### Table of longitudinal speed of sound, volume per atom and band gap for crystals of two elements

The table lists 6 crystals of two elements. For each, it gives the longitudinal speed of sound, volume per atom and band gap. All values were calculated with LDA+SOC in the unnamed plane-wave code.

```
crystal           longitudinal speed of sound (km/s)  volume per atom (Å³)  band gap (eV)
Y2S3 (P-3m1)                                    5.02                 21.96           1.50
Y2Se3 (P-3m1)                                   3.97                 25.03           0.91
Y2O3 (P-3m1)                                    6.43                 12.88           4.14
PtPb2 (fluorite)                                2.91                 24.27           0.00
ThAl2 (P6/mmm)                                  5.04                 22.29           0.00
TaPd (R-3m)                                     4.64                 15.60           0.00
```

The longitudinal speed of sound tends to go against the volume per atom. Crystals whose volume per atom is larger mostly have a longitudinal speed of sound that is lower. Not every pair fits. ThAl2 has the larger volume per atom, 22.29 Å³ compared with 15.60 Å³ for TaPd. Its longitudinal speed of sound, 5.04 km/s, is higher than the 4.64 km/s of TaPd.

The top value of the longitudinal speed of sound belongs to Y2O3: 6.43 km/s. The bottom value belongs to PtPb2: 2.91 km/s. Here the longitudinal speed of sound drops steadily: Y2O3 6.43 km/s, Y2S3 5.02 km/s, Y2Se3 3.97 km/s. The only change is one element, going down its group.